Below are calculated values of the distance to the site's neighbours and change in volume per atom for 9 calcium-doped crystals, obtained with SevenNet-l3i5+D3(BJ) in SevenNet.

| crystal | crystal structure | defect | mean distance to neighbours (Å) | change in volume (%) |
|---|---|---|---|---|
| Sr2LiCoN2 | P4_2/mnm | Ca-doped, cell of 24 atoms | 2.231 | 2.53 |
| ScAlN2 | P3m1 | Ca-doped, cell of 36 atoms | 2.241 | 2.01 |
| La2YAlO6 | R-3 | Ca-doped, cell of 40 atoms | 2.268 | 0.08 |
| YGa2InN4 | I-4 | Ca-doped, cell of 32 atoms | 2.292 | -0.10 |
| Y3Sc4N7 | C2/m | Ca-doped, cell of 42 atoms | 2.416 | 1.11 |
| SnS2 | CdI2 type | Ca-doped, cell of 27 atoms | 2.746 | -1.15 |
| BaTiO3 | Amm2 | Ca-doped, cell of 40 atoms | 2.802 | -1.52 |
| Sr2ZrTiO6 | I4/m | Ca-doped, cell of 40 atoms | 2.827 | -0.74 |
| KMgP | Cmme | Ca-doped, −4.5% biaxial strain in the (110) plane, cell of 24 atoms | 3.426 | -0.55 |

As a rule, though not in every case, the crystals with a larger distance to the site's neighbours are those with a smaller change in volume per atom. Ca-doped KMgP and Ca-doped SnS2 run against this tendency. Although the distance to the site's neighbours of Ca-doped KMgP is larger, 3.426 Å as against 2.746 Å, its change in volume per atom (-0.55 %) is larger than that of Ca-doped SnS2 (-1.15 %). Ca-doped KMgP stands out with the largest distance to the site's neighbours, 3.426 Å, whereas the smallest value, 2.231 Å, is found for Ca-doped Sr2LiCoN2.